**Longitudinal speed of sound and Young's modulus computed for crystals of two elements**

The table listed the longitudinal speed of sound and Young's modulus of 16 crystals of two elements, calculated with LDA in SIESTA 5.4.2.

```
crystal,structure,longitudinal speed of sound (km/s),Young's modulus (GPa)
InBi,zinc blende,2.91,41.86
SnBi,rock salt,3.15,63.25
In2Au,antifluorite,3.35,63.78
AuSn,NiAs type,3.36,67.53
MgAu3,Cu3Au type,3.50,91.32
SnTe,rock salt,3.79,81.14
SnS,NiAs type,4.10,63.60
InAs,wurtzite,4.13,71.42
Mg3Sb2,P-3m1,4.27,54.06
WSe3,P6/mmm,4.40,83.35
Mg2Pd,antifluorite,4.63,57.44
Ta3W5,Pmmm,4.90,315.48
HfRu,CsCl type,5.12,281.16
NbN,wurtzite,6.74,132.95
ZrO2,P2_1/c,6.96,236.16
VAl3,I4/mmm,8.49,260.77
```

Of the crystals listed, Ta3W5 had the highest Young's modulus, 315.48 GPa, and InBi had the lowest Young's modulus, 41.86 GPa. The crystals with the higher Young's modulus generally also had the higher longitudinal speed of sound. Compared with Mg2Pd, MgAu3 had a higher Young's modulus, 91.32 GPa against 57.44 GPa, but a lower longitudinal speed of sound, 3.50 km/s against 4.63 km/s, contrary to the tendency. AuSn and Mg3Sb2 likewise did not follow the tendency: with 67.53 GPa against 54.06 GPa, AuSn had the higher Young's modulus, while its longitudinal speed of sound was lower, at 3.36 km/s against 4.27 km/s for Mg3Sb2.